Calculated values of band gaps for 7 crystals of three elements follow. Method: r2SCAN, program: GPAW. Before the calculations, each structure was relaxed using PBE. Unlike the other columns, mean atomic mass follows directly from the formula.

```
crystal            band gap (eV)  mean atomic mass (u)
CaTiO3 (R3m)               2.821                 27.19
PbTiO3 (P4mm)              2.292                 60.61
Al6AsP5 (P31m)             2.263                 32.64
MgZnSe2 (P3m1)             2.124                 61.91
ScBiO3 (P6_3/mmc)          1.368                 60.39
LiBiSe2 (R-3m)             1.322                 93.47
CoNiAs2 (Pnnm)             0.000                 66.87
```

- Where the band gap is larger, the mean atomic mass is usually lower.
- Counterexample: PbTiO3, band gap 2.292 eV, mean atomic mass 60.61 u, against Al6AsP5, band gap 2.263 eV, mean atomic mass 32.64 u. The band gap is larger for PbTiO3, the mean atomic mass higher.
- PbTiO3 and Al6AsP5 have nearly the same band gap, 2.292 eV and 2.263 eV, but clearly different mean atomic masses, 60.61 u and 32.64 u.
- The band gap is largest for CaTiO3 at 2.821 eV and smallest for CoNiAs2 at 0.000 eV.